Summary of mean nearest-neighbour distance and surface energy for films that contain gallium

Listed below are 15 films that contain gallium together with their mean nearest-neighbour distance and surface energy. Each value comes from a calculation with MACE-MPA-0 in MACE.

| crystal | crystal structure | film | mean nearest-neighbour distance (Å) | surface energy (J/m²) |
|---|---|---|---|---|
| VGaC2(10-10) | P6_3mc | 8.6 Å | 1.8877 | 1.458 |
| MgScGaO4(11-20) | R3m | 8.2 Å | 1.9557 | 1.098 |
| LiGaPb2O6(10-10) | P-31m | 4.7 Å | 1.9682 | 1.205 |
| Sc2GaInO6(10-10) | P-3m1 | 11.7 Å | 2.0417 | 0.830 |
| LaGaO3(001) | Pnma | 11.0 Å | 2.0601 | 1.097 |
| AlGa2P2N(11-20) | P3m1 | 3.6 Å | 2.1100 | 0.416 |
| Ga3AsP2(11-20) | P3m1 | 3.9 Å | 2.3418 | 0.609 |
| Ga5As3P2(100) | Imm2 | 3.9 Å | 2.3635 | 0.576 |
| Al2Ga3SbP4(11-20) | R3m | 7.9 Å | 2.3748 | 0.600 |
| GaAs(11-20) | wurtzite | 4.1 Å | 2.4494 | 0.512 |
| LaGa3Cu(100) | I4mm | 4.2 Å | 2.6172 | 0.955 |
| ThGaSi(100) | I-4m2 | 6.2 Å | 2.6685 | 1.202 |
| Al2GaInSb4(010) | Cm | 4.4 Å | 2.6729 | 0.397 |
| AlGaIn2Sb4(11-20) | P3m1 | 6.7 Å | 2.7235 | 0.355 |
| GaIn2Sb3(010) | Imm2 | 6.9 Å | 2.7475 | 0.403 |

In most cases, a higher surface energy goes together with a smaller mean nearest-neighbour distance. Comparing ThGaSi(100) with AlGa2P2N(11-20) shows an exception. The surface energy of ThGaSi(100) is higher (1.202 J/m² against 0.416 J/m²), while its mean nearest-neighbour distance is larger (2.6685 Å against 2.1100 Å).

LaGa3Cu(100) and Ga5As3P2(100) likewise go against the tendency. With a surface energy of 0.955 J/m², LaGa3Cu(100) is above Ga5As3P2(100) at 0.576 J/m². Even so, the mean nearest-neighbour distance of LaGa3Cu(100) is larger: 2.6172 Å against 2.3635 Å. At the upper end of the mean nearest-neighbour distance values is GaIn2Sb3(010), with 2.7475 Å. At the lower end is VGaC2(10-10), with 1.8877 Å.